Here are 6 crystals that contain nickel with their volume per atom, elastic constant C11 and longitudinal speed of sound. The values were calculated with PBEsol, using VASP.

| crystal | structure | volume per atom (Å³) | C11 (GPa) | longitudinal speed of sound (km/s) |
|---|---|---|---|---|
| NbNi2Si2 | I4/mmm | 12.66 | 282.8 | 6.82 |
| NiRu | P4/mmm | 11.91 | 438.2 | 6.45 |
| NaNi2 | cubic Laves | 13.55 | 162.8 | 5.47 |
| NiPt | P4/mmm | 12.83 | 414.1 | 4.85 |
| Ta2Ni | I4/mcm | 15.21 | 346.6 | 4.79 |
| NiTe2 | Pa-3 | 20.95 | 155.0 | 4.23 |

There is a tendency for a higher longitudinal speed of sound to go with a smaller volume per atom. It is a tendency, not a strict rule. Compare NbNi2Si2 with NiRu: the longitudinal speed of sound is 6.82 km/s for NbNi2Si2 and 6.45 km/s for NiRu, so NbNi2Si2 has the higher longitudinal speed of sound. Even so, its volume per atom of 12.66 Å³ is larger than the 11.91 Å³ of NiRu.